The table lists the ionisation energy, electron affinity and minimum direct gap of 6 sheets that contain bismuth, calculated with LDA in GPAW 26.7.0 with local orbitals. Before these calculations, the structures were relaxed with PBE+D3(BJ).

| crystal | form | ionisation energy (eV) | electron affinity (eV) | minimum direct gap (eV) |
|---|---|---|---|---|
| BiAsN2F2 | 2 layers | 6.09 | 3.944 | 2.17 |
| AgBiP2Se6 | 3 layers | 5.57 | 4.487 | 1.18 |
| BiSbTeSe2 | turned 180°, Se over Te | 5.36 | 4.789 | 0.61 |
| BiSb3Te5Se | single layer | 5.05 | 4.362 | 0.98 |
| Bi2Te3 | 3 layers | 4.96 | 4.506 | 0.46 |
| BiSbTe3 | parallel, Te over Te | 4.95 | 4.344 | 0.79 |

BiSbTeSe2 and BiAsN2F2 mark the two ends of the range in electron affinity, with 4.789 eV and 3.944 eV. Most crystals with a larger electron affinity have a smaller minimum direct gap, with some exceptions. The trend does not always hold. AgBiP2Se6 has a larger electron affinity than BiSbTe3 (4.487 eV against 4.344 eV), yet its minimum direct gap is larger: 1.18 eV compared with 0.79 eV.